The c-axis Drude plasma energy, product of resistivity and mean free path and density of crystals of space group I4/mmm

The table below lists the c-axis Drude plasma energy, product of resistivity and mean free path and density of 6 crystals of space group I4/mmm, which I calculated with PBEsol in GPAW 26.7.0.

| crystal | c-axis Drude plasma energy (eV) | resistivity × mean free path (×10⁻¹⁶ Ω m²) | density (g/cm³) |
|---|---|---|---|
| MoSi2 | 2.748 | 51.5 | 6.325 |
| LaRh2Si2 | 4.873 | 14.6 | 7.717 |
| NbGa3 | 2.447 | 45.7 | 8.077 |
| LaRh2B2C | 3.671 | 13.3 | 8.207 |
| WMo2 | 8.134 | 6.7 | 13.469 |
| Ta2V | 6.255 | 4.8 | 14.109 |

The density ranges from 6.325 g/cm³ for MoSi2 up to 14.109 g/cm³ for Ta2V. On the whole, crystals with a higher density have a smaller product of resistivity and mean free path, though the rule is not strict. I would point to NbGa3 and LaRh2Si2 as a case that goes against this. Although NbGa3 has the higher density (8.077 g/cm³, compared with 7.717 g/cm³), its product of resistivity and mean free path (45.7 ×10⁻¹⁶ Ω m²) is larger than that of LaRh2Si2 (14.6 ×10⁻¹⁶ Ω m²). NbGa3 and LaRh2B2C have nearly the same density (8.077 g/cm³ and 8.207 g/cm³), but their product of resistivity and mean free path differs clearly: 45.7 ×10⁻¹⁶ Ω m² against 13.3 ×10⁻¹⁶ Ω m².